### Shear modulus and mean nearest-neighbour distance in crystals that contain phosphorus

Here we look at 8 crystals that contain phosphorus. The table shows their shear modulus and mean nearest-neighbour distance. We calculated these values with GFN1-xTB, using tblite 0.8.0.

| crystal | structure | shear modulus (GPa) | mean nearest-neighbour distance (Å) |
|---|---|---|---|
| Al4Ga3InAs2P6 | Pm | 31.4 | 2.416 |
| Al3As2P | C222_1 | 31.8 | 2.385 |
| Al4InP5 | R3m | 33.1 | 2.414 |
| Al5GaAs3P3 | P31m | 33.4 | 2.392 |
| Ga8SbAsP6 | Cm | 34.2 | 2.451 |
| B4As3P | P-43m | 129.8 | 2.016 |
| B3AsP2 | Cmc2_1 | 135.0 | 1.987 |
| B4PN3 | Pm-3m | 174.7 | 1.915 |

There is a tendency in the table. Crystals with a larger mean nearest-neighbour distance generally show a lower shear modulus. It holds for most crystals, but not necessarily for all. The trend has exceptions, and Ga8SbAsP6 and Al3As2P are one example. Ga8SbAsP6 has a larger mean nearest-neighbour distance than Al3As2P (2.451 Å versus 2.385 Å). Still, the shear modulus of Ga8SbAsP6 is higher (34.2 GPa versus 31.8 GPa). Let us start with the mean nearest-neighbour distance. Ga8SbAsP6 has the largest mean nearest-neighbour distance in the table, at 2.451 Å. B4PN3 has the smallest, at 1.915 Å.